## Calculated mean nearest-neighbour distance, formation energy and minimum direct gap for crystals of space group P3m1

We calculate the mean nearest-neighbour distance, formation energy and minimum direct gap of 8 crystals of space group P3m1 with RPBE in VASP 6.6.1 and collect the values in the table below. We obtain the mean atomic mass from the formula, not from the calculations.

```json
[
  {"crystal": "Mg2CdO3", "mean atomic mass (u)": 34.84, "mean nearest-neighbour distance (Å)": 2.039, "formation energy (eV/atom)": -1.92, "minimum direct gap (eV)": 1.1},
  {"crystal": "Zn2CdO3", "mean atomic mass (u)": 48.53, "mean nearest-neighbour distance (Å)": 2.048, "formation energy (eV/atom)": -1.14, "minimum direct gap (eV)": 0.2},
  {"crystal": "Cd2TeSe", "mean atomic mass (u)": 107.85, "mean nearest-neighbour distance (Å)": 2.775, "formation energy (eV/atom)": -0.55, "minimum direct gap (eV)": 0.3},
  {"crystal": "Pb2TeSe", "mean atomic mass (u)": 155.24, "mean nearest-neighbour distance (Å)": 3.032, "formation energy (eV/atom)": -0.43, "minimum direct gap (eV)": 1.4},
  {"crystal": "AlInAsP", "mean atomic mass (u)": 61.92, "mean nearest-neighbour distance (Å)": 2.521, "formation energy (eV/atom)": -0.34, "minimum direct gap (eV)": 0.6},
  {"crystal": "TiSiC2", "mean atomic mass (u)": 24.99, "mean nearest-neighbour distance (Å)": 1.957, "formation energy (eV/atom)": -0.18, "minimum direct gap (eV)": 0.9},
  {"crystal": "HfSiC2", "mean atomic mass (u)": 57.65, "mean nearest-neighbour distance (Å)": 2.002, "formation energy (eV/atom)": -0.15, "minimum direct gap (eV)": 0.9},
  {"crystal": "ZrSiC2", "mean atomic mass (u)": 35.83, "mean nearest-neighbour distance (Å)": 2.010, "formation energy (eV/atom)": -0.11, "minimum direct gap (eV)": 0.9}
]
```

The mean nearest-neighbour distance peaks at 3.032 Å for Pb2TeSe and bottoms out at 1.957 Å for TiSiC2. The table shows a tendency for the mean atomic mass to increase with the mean nearest-neighbour distance. Mg2CdO3 breaks the pattern relative to HfSiC2. Its mean nearest-neighbour distance is larger (2.039 Å against 2.002 Å), and still its mean atomic mass is lower (34.84 u against 57.65 u). Along TiSiC2 1.957 Å, ZrSiC2 2.010 Å, HfSiC2 2.002 Å, where only one element moves down its group, the mean nearest-neighbour distance goes up and down.